For 8 single layers, the table reports the band gap, ionisation energy, mean nearest-neighbour distance and electron affinity, computed at the PBE level in VASP 6.6.1.

| crystal | band gap (eV) | ionisation energy (eV) | mean nearest-neighbour distance (Å) | electron affinity (eV) |
|---|---|---|---|---|
| ZrHf2TeSe3S2 | 0.19 | 5.17 | 2.63 | 4.987 |
| SiGeSn2Se2S6 | 0.58 | 6.25 | 2.44 | 5.670 |
| Hf4Se5S3 | 0.71 | 5.71 | 2.60 | 5.004 |
| SnTe | 0.75 | 4.15 | 2.93 | 3.400 |
| NiBr2 | 0.81 | 6.04 | 2.55 | 5.224 |
| SiGe5P6 | 1.56 | 5.72 | 2.34 | 4.152 |
| GeP | 1.61 | 5.66 | 2.36 | 4.047 |
| ZnGeCl6 | 2.56 | 7.75 | 2.35 | 5.192 |

Of the crystals listed, ZnGeCl6 has the highest ionisation energy (7.75 eV) and SnTe the lowest (4.15 eV). A higher ionisation energy goes, for most of the crystals, with a larger electron affinity. One case that departs from this is SiGe5P6, whose ionisation energy of 5.72 eV exceeds the 5.17 eV of ZrHf2TeSe3S2, while its electron affinity of 4.152 eV is smaller than the 4.987 eV of ZrHf2TeSe3S2. For the 4 crystals that contain germanium, the ionisation energy averages 6.34 eV. The other crystals average 5.27 eV.